In the following table I have gathered the mean nearest-neighbour distance, formation energy and density of 15 crystals of space group Pm-3m, which were obtained from PBEsol calculations carried out in VASP. It should be said that the mean atomic mass does not come from the calculations but simply from the formula of each crystal.

| crystal | mean atomic mass (u) | mean nearest-neighbour distance (Å) | formation energy (eV/atom) | density (g/cm³) |
|---|---|---|---|---|
| SiBi7 | 186.4 | 3.1612 | 0.20 | 9.796 |
| Ag3SbTe4 | 119.5 | 2.9362 | 0.08 | 7.837 |
| La3InO | 109.5 | 2.7125 | -1.50 | 7.231 |
| GdAg3B | 98.3 | 2.4068 | 0.09 | 9.293 |
| Nb15In | 94.3 | 2.8079 | -0.01 | 8.856 |
| Sr4TeSe3 | 89.4 | 3.1598 | -1.95 | 4.704 |
| Y3TlP4 | 74.4 | 2.8156 | -1.09 | 5.533 |
| Ti3AuC | 70.5 | 2.2384 | -0.69 | 8.285 |
| Zr3InN4 | 55.6 | 2.2988 | -1.32 | 7.595 |
| Sr3CaS4 | 53.9 | 2.9513 | -2.17 | 3.482 |
| Sr4SO3 | 53.8 | 2.7069 | -2.46 | 4.506 |
| CdCu3O4 | 45.9 | 2.1752 | -0.52 | 7.402 |
| Na3IO | 42.4 | 2.5293 | -1.34 | 3.451 |
| SrCa3S4 | 42.0 | 2.8676 | -2.18 | 2.958 |
| Sc3AlN4 | 27.2 | 2.1973 | -1.80 | 4.263 |

Of all the crystals in the table, SiBi7 has the highest formation energy at 0.20 eV/atom, while Sr4SO3 has the lowest formation energy at -2.46 eV/atom. Crystals with a higher formation energy tend to have a higher density as well, although this is a general tendency and not a strict rule. Na3IO does not follow this trend, however: its formation energy is higher than that of Sr4TeSe3 (-1.34 eV/atom against -1.95 eV/atom), yet its density, 3.451 g/cm³, is lower than the 4.704 g/cm³ of Sr4TeSe3. Although the formation energy of Zr3InN4 (-1.32 eV/atom) is almost equal to that of Na3IO (-1.34 eV/atom), the two crystals differ clearly in density, with 7.595 g/cm³ and 3.451 g/cm³. The mean formation energy of the other crystals is -0.72 eV/atom, while the 4 that contain strontium reach a mean of -2.19 eV/atom.